### Calculated net spin moment per atom and degree of spin polarisation near the Fermi level for elemental crystals

For 8 elemental crystals, we calculated the net spin moment per atom and degree of spin polarisation near the Fermi level with PBE, using SIESTA 5.4.2. The results are collected in the table that follows.

```
crystal      net moment per atom (μB)  degree of spin polarisation (%)
Ni (bcc)                         0.58                               75
Ni (I4/mmm)                      0.62                               74
Ni (hcp)                         0.67                               84
Mn (bcc)                         0.91                               61
Co (hcp)                         1.63                               65
Co (I4/mmm)                      1.74                               80
Co (bcc)                         1.77                               80
Fe (Fd-3m)                       2.43                               23
```

Knowing the degree of spin polarisation near the Fermi level of a crystal here tells us little about its net spin moment per atom. Of all the crystals in the table, Ni (hcp) has the highest degree of spin polarisation near the Fermi level, at 84 %, and Fe has the lowest, at 23 %.